## Films that contain aluminium: ionisation energy, minimum direct gap and electron affinity

We calculated the ionisation energy, minimum direct gap and electron affinity of 9 films that contain aluminium. The method was LDA, and the program was SIESTA. All calculations start from structures that PBE had already relaxed.

```
crystal            crystal structure    film  ionisation energy (eV)  minimum direct gap (eV)  electron affinity (eV)
Sc2AlN3(10-10)                 P-3m1  10.8 Å                    4.07                    0.984                     3.2
InAlSb2(11-20)                   R3m   6.8 Å                    4.87                    0.405                     4.7
Al4C3(11-20)                    R-3m   8.4 Å                    4.90                    1.145                     4.0
Al3GaSb3As(11-20)                R3m  10.8 Å                    4.91                    0.842                     4.3
AlAs(110)                zinc blende  10.1 Å                    5.43                    1.261                     4.6
AlGaInP3(11-20)                 P3m1   8.0 Å                    5.55                    1.532                     4.2
Li2AlGaO4(010)                  C2/m   4.3 Å                    5.64                    1.872                     3.8
AlInCu2Se4(11-20)              P-3m1   5.9 Å                    5.67                    1.149                     4.6
Al2O3(0001)                     R-3c  13.1 Å                    6.93                    4.887                     2.0
```

Of all crystals listed, Al2O3(0001) has the highest ionisation energy (6.93 eV). Sc2AlN3(10-10) has the lowest ionisation energy (4.07 eV). Crystals with a larger minimum direct gap tend to have a higher ionisation energy. The trend is not strict. An example against the trend is AlGaInP3(11-20). Its minimum direct gap of 1.532 eV exceeds the 1.149 eV of AlInCu2Se4(11-20). Its ionisation energy of 5.55 eV is nonetheless lower than that of AlInCu2Se4(11-20), which is 5.67 eV.